For 8 crystals of two elements, the table gives volume per atom and density. The values come from RPBE calculations that I run in the unnamed code. The mean atomic mass is taken from the formula, not from the calculations.

| crystal | structure | volume per atom (Å³) | mean atomic mass (u) | density (g/cm³) |
|---|---|---|---|---|
| LiAg | CsCl type | 16.96 | 57.4 | 5.6 |
| NiPt | P4/mmm | 13.72 | 126.9 | 15.4 |
| CuS | rock salt | 15.11 | 47.8 | 5.3 |
| BN | zinc blende | 6.05 | 12.4 | 3.4 |
| AlN | zinc blende | 10.86 | 20.5 | 3.1 |
| InTe | rock salt | 32.44 | 121.2 | 6.2 |
| TaN | NiAs type | 11.05 | 97.5 | 14.6 |
| In3As | Cu3Au type | 26.46 | 104.8 | 6.6 |

NiPt has the highest density in the table, 15.4 g/cm³, and AlN the lowest, 3.1 g/cm³. As a rule, though not a strict one, a crystal with a higher density also has a higher mean atomic mass. Compare TaN with InTe. The density is 14.6 g/cm³ for TaN and 6.2 g/cm³ for InTe. The mean atomic mass is 97.5 u and 121.2 u. So TaN has the higher density and yet the lower mean atomic mass. Density is mean atomic mass over volume per atom, so InTe ends up less dense than TaN despite its heavier atoms. Its volume per atom is 32.44 Å³, against 11.05 Å³ for TaN.